The table lists the gap between filled and empty levels and distance to the site's neighbours of 7 hafnium-doped crystals that contain oxygen. All values were calculated with LDA in VASP 6.6.1.

```
crystal	crystal structure	defect	gap between filled and empty levels (eV)	mean distance to neighbours (Å)
Zr2SiGeO8	I-4	Hf-doped, cell of 24 atoms	4.17	2.169
Mg2TiGeO6	R3	Hf-doped, cell of 40 atoms	3.36	2.056
BaZrO3	cubic perovskite	Hf-doped, cell of 40 atoms	3.15	2.066
SrTiO3	cubic perovskite	Hf-doped, cell of 40 atoms	1.86	2.004
GaInO3	R3c	Hf-doped, cell of 40 atoms	0.00	2.086
KNbO3	Pm	Hf-doped, +2.25% biaxial strain in the (001) plane, cell of 30 atoms	0.00	2.067
LuScTiGeO6	R3	Hf-doped, cell of 40 atoms	0.00	2.097
```

Although Hf-doped BaZrO3 and Hf-doped KNbO3 have similar distances to the site's neighbours, 2.066 Å and 2.067 Å, their gaps between filled and empty levels of 3.15 eV and 0.00 eV are clearly different. Across the table, the distance to the site's neighbours does not predict the gap between filled and empty levels in any clear way.